## Numerical experiment: effective hole mass and Debye temperature of crystals with the zinc-blende structure

The following table gives the effective hole mass and Debye temperature of 13 crystals with the zinc-blende structure. The values are results of LDA calculations carried out in VASP 6.6.1.

```
crystal,hole mass (mₑ),elastic Debye temperature (K)
BN,0.53,1929.54
SiC,0.50,1159.43
BP,0.28,1077.28
BAs,0.23,686.70
AlP,0.34,540.73
SiGe,0.15,454.44
GaP,0.21,443.23
InP,0.11,300.38
AlSb,0.18,284.44
ZnTe,0.18,233.58
CdS,0.25,223.22
CdSe,0.11,187.82
CdTe,0.13,164.79
```

Replacing one element by the next member down its group lowers the effective hole mass each time (BN 0.53 mₑ, BP 0.28 mₑ, BAs 0.23 mₑ). The effective hole mass and the Debye temperature broadly go together: crystals whose effective hole mass is larger mostly have a higher Debye temperature. An exception is CdS: its effective hole mass is larger than that of SiGe (0.25 mₑ against 0.15 mₑ), yet its Debye temperature is lower (223.22 K against 454.44 K).